## The minimum direct gap, ionisation energy and electron affinity of films with (010) faces

Here are 10 films with (010) faces, each with its minimum direct gap, ionisation energy and electron affinity. None of these numbers is measured. They come from HSE06 calculations that I ran in the unnamed code. The atomic positions and cells had been relaxed with r2SCAN before I ran these calculations.

| crystal | crystal structure | film | minimum direct gap (eV) | ionisation energy (eV) | electron affinity (eV) |
|---|---|---|---|---|---|
| Cu2GeS3(010) | Imm2 | 16.5 Å | 0.7 | 5.3 | 4.586 |
| ZnHg2Te3(010) | Imm2 | 20.0 Å | 1.1 | 5.4 | 4.293 |
| NbVO5(010) | Cm | 3.7 Å | 3.9 | 7.9 | 4.098 |
| Cu2SnTe3(010) | Imm2 | 6.4 Å | 0.7 | 5.2 | 4.649 |
| Ga4CdBi4S(010) | R3m | 6.6 Å | 1.0 | 4.6 | 3.954 |
| Ag2S3(010) | Fdd2 | 12.3 Å | 2.5 | 5.9 | 3.545 |
| RuPSe(010) | P2_1/c | 11.8 Å | 0.9 | 5.0 | 4.574 |
| CuPbAsO4(010) | P-1 | 11.4 Å | 3.3 | 6.4 | 3.067 |
| Sc2InN3(010) | Immm | 6.9 Å | 2.6 | 4.5 | 2.169 |
| FeAsSe(010) | P2_1/c | 5.8 Å | 1.3 | 5.0 | 4.307 |

The minimum direct gap and the electron affinity largely move against each other: the larger the one, the smaller the other, as a rule. The tendency does not hold for NbVO5(010) compared with Ag2S3(010). Although the minimum direct gap of NbVO5(010) is larger (3.9 eV against 2.5 eV), its electron affinity, 4.098 eV, is larger than the 3.545 eV of Ag2S3(010).